**Calculated formation energy and volume per atom of crystals that contain rhenium**

The following table contains calculated values of the formation energy and volume per atom for 13 crystals that contain rhenium. The calculations were carried out in VASP 6.6.1 with rev-vdW-DF2. The mean atomic mass is included for reference. It is obtained from the formula, not from the calculations.

| crystal | mean atomic mass (u) | formation energy (eV/atom) | volume per atom (Å³) |
|---|---|---|---|
| Re3WO12 (Pmm2) | 58.4 | -1.702 | 12.5 |
| ReWS4 (P2_1/m) | 83.0 | -0.692 | 18.3 |
| ReW2MoSe8 (Pmm2) | 106.8 | -0.474 | 20.5 |
| Pt3ReSe7S (P3m1) | 113.0 | -0.281 | 20.6 |
| PtReS4 (P2/m) | 84.9 | -0.342 | 18.0 |
| ReMoS4 (P2_1/m) | 68.4 | -0.729 | 18.1 |
| LiAgReI6 (R3) | 118.0 | -0.558 | 32.5 |
| Re2TeSe3 (P3m1) | 122.8 | 0.004 | 21.4 |
| ReTeS (P-6m2) | 115.3 | -0.050 | 21.1 |
| VReMo2S8 (Imm2) | 57.1 | -0.992 | 17.5 |
| Re3WTe7S (Pm) | 139.0 | -0.035 | 24.6 |
| TaNb2ReS8 (P2/m) | 67.5 | -0.984 | 18.9 |
| ReMoTe2Se2 (P3m1) | 115.9 | -0.178 | 22.5 |

LiAgReI6 is found to have the largest volume per atom in the table (32.5 Å³), while Re3WO12 has the smallest (12.5 Å³). As a rule, the crystals with the larger volume per atom are also those with the higher mean atomic mass. An exception is found in TaNb2ReS8 and PtReS4: TaNb2ReS8 has the larger volume per atom of the two (18.9 Å³ against 18.0 Å³), yet its mean atomic mass is lower than that of PtReS4 (67.5 u against 84.9 u).